Results for crystals that contain gallium: minimum direct gaps

The table below lists the minimum direct gaps of 11 crystals that contain gallium, which I calculated with optB88-vdW in CP2K. The structures were not relaxed in these runs, as that had already been done with PBE. The mean atomic mass was derived from the formula rather than from the runs.

```
crystal,minimum direct gap (eV),mean atomic mass (u)
Ga2In4AsP5 (Pm),0.19,69.04
GaInP2 (Pmn2_1),0.67,61.62
Al4GaSbAs4 (R3m),0.16,59.91
ScGaInN3 (C2/c),1.54,45.25
Sc2Ga2InN5 (R-3m),1.41,41.42
YScGaN3 (C2/c),0.96,40.93
GaInBN3 (P3m1),0.77,39.56
YSc2Ga2N5 (R-3m),1.65,38.83
Al2Ga3InN6 (Cm),1.68,38.50
Al2GaInO6 (R3),2.92,33.45
Al2GaBN4 (Pm),3.67,23.82
```

- Crystals with a higher mean atomic mass mostly had a smaller minimum direct gap.
- This did not hold for ScGaInN3 compared with GaInBN3. With a higher mean atomic mass of 45.25 u against 39.56 u, ScGaInN3 still had a larger minimum direct gap, 1.54 eV against 0.77 eV.
- The smallest minimum direct gap belonged to Al4GaSbAs4 (0.16 eV) and the largest minimum direct gap to Al2GaBN4 (3.67 eV).

These results said nothing about whether each crystal can actually be made. Some of them exist only on paper.